Properties of crystals that contain antimony: volume per atom and density

This table contains volume per atom and density of 17 crystals that contain antimony, computed at the LDA level with VASP.

```
crystal             volume per atom (Å³)  density (g/cm³)
Pd3Sb (Fm-3m)                      15.57            11.76
NiSb (NiAs type)                   16.40             9.14
MoSb (CsCl type)                   17.43            10.37
Ta3Sb (Pm-3n)                      17.67            15.61
RuSb2 (Pnnm)                       20.66             9.23
TaSb (rock salt)                   21.28            11.81
Sb2S3 (Pnma)                       22.69             4.97
BeSiSb2 (P-4m2)                    23.55             4.95
SbAs (rock salt)                   23.56             6.93
CaZn2Sb2 (P-3m1)                   23.95             5.75
SbAs (R3m)                         24.54             6.65
LaAuSb2 (P4/nmm)                   24.77             9.71
CaSb2 (P2_1/m)                     26.30             5.97
CdSiSb2 (P-4m2)                    29.28             5.45
MgSiSb2 (R3m)                      29.59             4.15
Cs2AgSbBr6 (Fm-3m)                 32.39             5.00
La3AlSb (Pm-3m)                    40.09             4.68
```

Of the listed crystals, La3AlSb has the largest volume per atom, at 40.09 Å³, and Pd3Sb the smallest, at 15.57 Å³. In general, the volume per atom is smaller where the density is higher. One exception is given by LaAuSb2 and Sb2S3, with values of density of 9.71 g/cm³ and 4.97 g/cm³ and values of volume per atom of 24.77 Å³ and 22.69 Å³. Here the crystal with the higher density, LaAuSb2, has the larger volume per atom. Density is mean atomic mass divided by volume per atom. For LaAuSb2, the mean atomic mass is 144.85 u, against 67.94 u for Sb2S3, and this difference outweighs the larger volume per atom of LaAuSb2. LaAuSb2 is therefore the denser.